**Crystals that contain oxygen: band gap and formation energy**

Below are 19 crystals that contain oxygen. The band gap and formation energy in the table come from PBE calculations run in GPAW 26.7.0.

```
crystal                   band gap (eV)  formation energy (eV/atom)
In2SiGeO7 (Pm)                     1.69                       -1.80
ScAlO3 (R3c)                       4.68                       -3.20
KNaLa2Sn4O12 (Pmm2)                1.27                       -2.08
LiBiO2 (I4_1/amd)                  0.53                       -1.35
Ni2SiO4 (spinel)                   1.03                       -1.45
MoSiO4 (Cmmm)                      0.00                       -2.13
Mg9Zn2CdO12 (C2/m)                 2.78                       -2.29
YNbO4 (Pmc2_1)                     2.89                       -3.04
ZrTeO4F2 (Pmmm)                    0.00                       -2.00
Si3CO8 (C2)                        5.81                       -2.19
ZrMnO3 (R3c)                       1.97                       -2.54
ZrHfTi2O8 (Imm2)                   2.33                       -3.19
Zn3TeO2 (Cmc2_1)                   0.39                       -0.97
KNbO3 (cubic perovskite)           1.52                       -2.53
Y2ZrO5 (Cmcm)                      4.39                       -3.55
AlInO3 (Cc)                        2.27                       -2.15
Zr2GeO6 (P-3m1)                    2.02                       -2.54
Sr2TaSnO6 (C2/m)                   0.00                       -2.53
Sr2ZrHfO6 (Pmma)                   3.76                       -3.31
```

Zn3TeO2 has the highest formation energy in the table at -0.97 eV/atom, and Y2ZrO5 the lowest formation energy at -3.55 eV/atom. There is a tendency for the formation energy to be lower where the band gap is larger.

An exception to this is In2SiGeO7 compared with Sr2TaSnO6. Its band gap is larger (1.69 eV against 0.00 eV), and still its formation energy (-1.80 eV/atom) is higher than that of Sr2TaSnO6 (-2.53 eV/atom). The mean formation energy is -2.85 eV/atom among the 6 crystals that contain zirconium and -2.13 eV/atom among the others.